Calculated elastic constant C11, Grüneisen parameter, volume per atom and Debye temperature of crystals of two elements

This table gives the elastic constant C11, Grüneisen parameter, volume per atom and Debye temperature of 14 crystals of two elements, as obtained from PET-OMAD-S calculations carried out in UPET.

```
crystal,C11 (GPa),Grüneisen parameter at 300 K,volume per atom (Å³),elastic Debye temperature (K)
BP (zinc blende),300.2,0.6,11.534,968
TaNi3 (I4/mmm),325.9,2.0,11.898,426
Cu2Pt (cubic Laves),262.6,2.7,12.406,303
V2Ga (I4/mmm),214.9,1.5,13.511,421
ScPt3 (Cu3Au type),294.7,2.6,15.412,317
Cu2Sb (P4/nmm),141.9,2.4,15.767,268
NbMo (CsCl type),320.1,1.6,16.292,322
YAl2 (cubic Laves),156.0,1.4,19.770,454
LaAl2 (cubic Laves),122.2,1.2,21.551,301
SrSi2 (P4_332),83.9,1.0,22.777,348
SnAs (rock salt),134.7,2.2,23.278,241
La2S3 (P-3m1),84.8,1.0,26.088,211
SiSn (zinc blende),83.8,0.6,26.911,286
RbCl (rock salt),37.9,1.6,35.014,174
```

The Debye temperature is highest for BP (968 K) and lowest for RbCl (174 K). In most cases, a higher Debye temperature goes together with a smaller volume per atom. The trend does not hold for YAl2 and Cu2Pt. Although YAl2 has the higher Debye temperature of the two (454 K against 303 K), its volume per atom is larger than that of Cu2Pt (19.770 Å³ against 12.406 Å³).